Shear modulus and lattice parameter a of crystals of space group C222 that contain oxygen

The table below lists the shear modulus and lattice parameter a of 10 crystals of space group C222 that contain oxygen, all calculated with SevenNet-l3i5 in SevenNet.

```
crystal    shear modulus (GPa)   a (Å)
Hf2SiGeO8                62.47  5.3752
ZrHfGe2O8                52.68  5.4785
Ti3WO8                   33.89  5.4844
Ti3NbO8                  35.10  5.4939
ZrHfRu2O8                35.67  5.5646
ZrTi2NbO8                31.46  5.5784
Hf3NbO8                  33.08  5.6757
ZrHfNb2O8                26.63  5.6988
Zr3HfO8                  39.17  5.7212
Zr2GeO6                  14.43  6.1225
```

In most of the table, the shear modulus falls as the lattice parameter a rises, so that a larger lattice parameter a tends to come with a lower shear modulus. Zr3HfO8 and Ti3WO8 go against this. Although Zr3HfO8 has the larger lattice parameter a of the two (5.7212 Å and 5.4844 Å), its shear modulus of 39.17 GPa is higher than the 33.89 GPa of Ti3WO8.

Of the crystals in the table, 6 contain zirconium. Their mean lattice parameter a is 5.6940 Å, while that of the others is 5.5073 Å. The lattice parameter a ranges from 5.3752 Å for Hf2SiGeO8 up to 6.1225 Å for Zr2GeO6.